The following table contains calculated values of the minimum direct gap, Young's modulus and mean nearest-neighbour distance for 8 crystals of space group P-6m2. The calculations were carried out in SIESTA 5.4.2 with LDA.

```
crystal,minimum direct gap (eV),Young's modulus (GPa),mean nearest-neighbour distance (Å)
Na6BiSb,0.15,32.9,3.0646
GaInTeSe,0.20,44.4,2.5907
B2PN,0.44,132.6,1.6841
SiSnC2,0.62,99.8,1.9452
GePbC2,0.79,97.8,2.0267
LiScS2,0.81,45.6,2.4790
Al2TeSe,1.08,43.6,2.5422
BN,4.17,256.3,1.4458
```

Of the crystals listed, BN has the highest Young's modulus, at 256.3 GPa, and Na6BiSb the lowest, at 32.9 GPa. A larger mean nearest-neighbour distance tends to go with a lower Young's modulus in this table. This does not hold for GaInTeSe and Al2TeSe. The mean nearest-neighbour distance of GaInTeSe is larger (2.5907 Å against 2.5422 Å), but its Young's modulus is higher (44.4 GPa against 43.6 GPa).